### Maximum lasting d-shell moments for crystals that contain barium

We calculated the maximum lasting d-shell moments of 11 crystals that contain barium. The method was PBEsol+DMFT, and the program was w2dynamics 1.1.5 on the bands of Quantum ESPRESSO 7.5. The results are in the table. The geometries came from an earlier relaxation with r2SCAN. The calculations assume a paramagnet at 600 K. The mean atomic mass in the table followed directly from each formula.

| crystal | structure | mean atomic mass (u) | max. lasting moment of a d shell (μB) |
|---|---|---|---|
| BaPdSe3 | P6_3/mmc | 96.1 | 0.0 |
| BaPd3O4 | Cmmm | 65.1 | 0.0 |
| Ba6Ni5S15 | R32 | 61.5 | 0.3 |
| BaSrNi2S6 | P-3m1 | 53.5 | 0.0 |
| Ba6Ni5O15 | R32 | 52.2 | 1.9 |
| BaNi3O4 | Cmmm | 47.2 | 1.8 |
| BaYFe2O5 | P4/mmm | 46.4 | 4.1 |
| BaMn3O4 | Cmmm | 45.8 | 4.8 |
| Ba2SrFe3O9 | P-3m1 | 44.9 | 3.8 |
| BaCr3O4 | Cmmm | 44.7 | 3.9 |
| BaSr2Fe3O9 | P-3m1 | 41.6 | 3.8 |

Mean atomic mass and maximum lasting d-shell moment tended to move in opposite directions. A higher mean atomic mass usually came with a smaller maximum lasting d-shell moment. Compare BaMn3O4 with BaSr2Fe3O9. The mean atomic mass of BaMn3O4 was 45.8 u, that of BaSr2Fe3O9 was 41.6 u. The maximum lasting d-shell moment came to 4.8 μB and 3.8 μB. So the maximum lasting d-shell moment of BaMn3O4 was larger, against the tendency.